### Bulk modulus, longitudinal speed of sound and transverse speed of sound for a set of crystals that contain cadmium

For 12 crystals that contain cadmium, the bulk modulus, longitudinal speed of sound and transverse speed of sound were calculated with PBEsol using the unnamed code and are given below.

```json
[
  {"crystal": "Cd5Te4Se", "structure": "R3m", "bulk modulus (GPa)": 42.8, "longitudinal speed of sound (km/s)": 3.26, "transverse speed of sound (km/s)": 1.6},
  {"crystal": "Cd3Te2Se", "structure": "I-4m2", "bulk modulus (GPa)": 44.5, "longitudinal speed of sound (km/s)": 3.31, "transverse speed of sound (km/s)": 1.6},
  {"crystal": "InCdAgSe3", "structure": "Cm", "bulk modulus (GPa)": 52.8, "longitudinal speed of sound (km/s)": 3.54, "transverse speed of sound (km/s)": 1.6},
  {"crystal": "CdTe", "structure": "rock salt", "bulk modulus (GPa)": 56.6, "longitudinal speed of sound (km/s)": 3.41, "transverse speed of sound (km/s)": 1.7},
  {"crystal": "ZnCd3Te2S2", "structure": "Cmm2", "bulk modulus (GPa)": 52.2, "longitudinal speed of sound (km/s)": 3.73, "transverse speed of sound (km/s)": 1.8},
  {"crystal": "AlGa2Cd3Sb3Te3", "structure": "Cm", "bulk modulus (GPa)": 46.1, "longitudinal speed of sound (km/s)": 3.67, "transverse speed of sound (km/s)": 2.0},
  {"crystal": "Mg2Cd3S5", "structure": "I-4m2", "bulk modulus (GPa)": 59.6, "longitudinal speed of sound (km/s)": 4.67, "transverse speed of sound (km/s)": 2.2},
  {"crystal": "Zn3Cd2SeS4", "structure": "I-4m2", "bulk modulus (GPa)": 68.7, "longitudinal speed of sound (km/s)": 4.60, "transverse speed of sound (km/s)": 2.2},
  {"crystal": "Al3Cd", "structure": "P-6m2", "bulk modulus (GPa)": 74.8, "longitudinal speed of sound (km/s)": 4.84, "transverse speed of sound (km/s)": 2.3},
  {"crystal": "MgZn2CdO4", "structure": "Amm2", "bulk modulus (GPa)": 113.7, "longitudinal speed of sound (km/s)": 5.40, "transverse speed of sound (km/s)": 2.3},
  {"crystal": "Mg2Zn3CdO6", "structure": "P31m", "bulk modulus (GPa)": 127.6, "longitudinal speed of sound (km/s)": 5.93, "transverse speed of sound (km/s)": 2.7},
  {"crystal": "Zn3CdO4", "structure": "Pm-3m", "bulk modulus (GPa)": 172.1, "longitudinal speed of sound (km/s)": 5.89, "transverse speed of sound (km/s)": 2.9}
]
```

Crystals that contain oxygen, 3 in number, average 2.6 km/s in transverse speed of sound, while the remaining crystals average 1.9 km/s. A general tendency is observed for the longitudinal speed of sound and the transverse speed of sound to rise together. An exception is formed by InCdAgSe3 and CdTe: InCdAgSe3 has the higher longitudinal speed of sound (3.54 km/s against 3.41 km/s), yet its transverse speed of sound is lower (1.6 km/s against 1.7 km/s).